Mean nearest-neighbour distance, formation energy and density of crystals that contain nitrogen

We used UPET 0.3.1 with PET-OMAD-S to calculate the mean nearest-neighbour distance, formation energy and density of 14 crystals that contain nitrogen. The table shows the values. The mean atomic mass follows directly from the formula and was not calculated.

\begin{tabular}{lrrrr}
\hline
crystal & mean nearest-neighbour distance (Å) & formation energy (eV/atom) & mean atomic mass (u) & density (g/cm³) \\
\hline
ZrMoN2 (R-3m) & 2.200 & -1.13 & 54 & 8.3 \\
Zr3Ge3N8 (R3) & 1.900 & -0.75 & 43 & 5.8 \\
YScIn2N4 (C2/m) & 2.290 & -0.90 & 52 & 6.9 \\
Zr6CN5 (C2/m) & 2.274 & -1.83 & 52 & 7.3 \\
Ta3VW2N6 (Pmm2) & 2.158 & -1.05 & 87 & 14.3 \\
Mg7SiN6 (Ibam) & 1.979 & -0.90 & 20 & 2.9 \\
In3AsN2 (Imm2) & 2.242 & 0.04 & 75 & 6.5 \\
AlGa2N3 (P-3m1) & 2.073 & -0.57 & 35 & 6.4 \\
Hf3CN2 (P2/m) & 2.252 & -1.69 & 96 & 13.7 \\
ScAl2GaB2N6 (Cm) & 1.714 & -1.01 & 23 & 3.7 \\
Zn3MoN4 (P2\_1) & 1.874 & -0.16 & 44 & 5.9 \\
VPb3N3 (Cmcm) & 2.095 & 0.16 & 102 & 9.3 \\
Al2GaInN4 (Aem2) & 1.931 & -0.86 & 37 & 5.2 \\
YSc2BN4 (I-4m2) & 1.905 & -0.97 & 31 & 4.6 \\
\hline
\end{tabular}

The mean nearest-neighbour distance tends to be larger in crystals whose density is higher. An exception is Ta3VW2N6. Its density is higher than that of YScIn2N4 (14.3 g/cm³ against 6.9 g/cm³), but its mean nearest-neighbour distance is smaller: 2.158 Å against 2.290 Å. YScIn2N4 has the largest mean nearest-neighbour distance, at 2.290 Å, and ScAl2GaB2N6 the smallest, at 1.714 Å.